We calculated the Young's modulus and effective hole mass of 11 crystals that contain sulfur with PBE, using CP2K, and collect the results in the table below.

```
crystal    structure  Young's modulus (GPa)  hole mass (mₑ)
ZnS      zinc blende                   84.8             0.4
KLaTeS           R3m                   45.7             0.5
Pb2SeS            Cm                   40.7             0.4
KScTeS           R3m                   60.4             0.3
Hf2SN2      P6_3/mmc                  198.7             0.4
LiCSN         P6_3mc                   14.1             1.7
MgScS2I        I-4m2                   32.7             1.0
K4SnS4         P-43m                   19.1             5.9
Cd2TeS         P-4m2                   40.9             0.1
LiGaS2           R3m                   40.3             0.6
Ca3Se2S        P-6m2                   75.9             0.6
```

- The effective hole mass ranges from 0.1 mₑ for Cd2TeS to 5.9 mₑ for K4SnS4.
- In general, the effective hole mass decreases as the Young's modulus increases, so that a higher Young's modulus mostly goes with a smaller effective hole mass.
- Comparing Ca3Se2S and Pb2SeS shows a deviation from this behaviour, since Ca3Se2S combines a higher Young's modulus (75.9 GPa against 40.7 GPa) with an effective hole mass that is larger (0.6 mₑ against 0.4 mₑ).
- A mean effective hole mass of 2.2 mₑ is found for the 3 crystals that contain potassium, and one of 0.7 mₑ for all others.